The values in the table were obtained from PBEsol calculations in VASP and cover the elastic constant C12 and minimum optical phonon frequency of 9 crystals of three elements.

```
crystal   structure  C12 (GPa)  min. optical phonon at Γ (cm⁻¹)
Li2MgCd    P6_3/mmc      38.17                           -41.89
HgSnS2         P3m1      23.16                            19.18
Zn3CdO4       P-4m2      82.65                            62.27
SrSiAs2       I-42d      47.95                            68.70
MgInAg2     Heusler      79.36                            86.39
CsNbO3         P4mm      95.82                            88.65
BaFe2As2     I4/mmm      53.81                            98.16
NiCu2Pt      I4/mmm     196.51                           144.29
NbCrC          P3m1     123.38                           218.35
```

The highest minimum optical phonon frequency in the table was found for NbCrC (218.35 cm⁻¹), the lowest minimum optical phonon frequency for Li2MgCd (-41.89 cm⁻¹). The elastic constant C12 and the minimum optical phonon frequency mostly rose together: crystals with a higher elastic constant C12 generally showed a higher minimum optical phonon frequency. The tendency did not hold for Zn3CdO4 and BaFe2As2. Although the elastic constant C12 of Zn3CdO4 was higher (82.65 GPa, compared with 53.81 GPa), its minimum optical phonon frequency came out lower (62.27 cm⁻¹, compared with 98.16 cm⁻¹).

We listed imaginary phonon frequencies as negative numbers in the table. A negative frequency therefore meant that the structure was not stable in this form.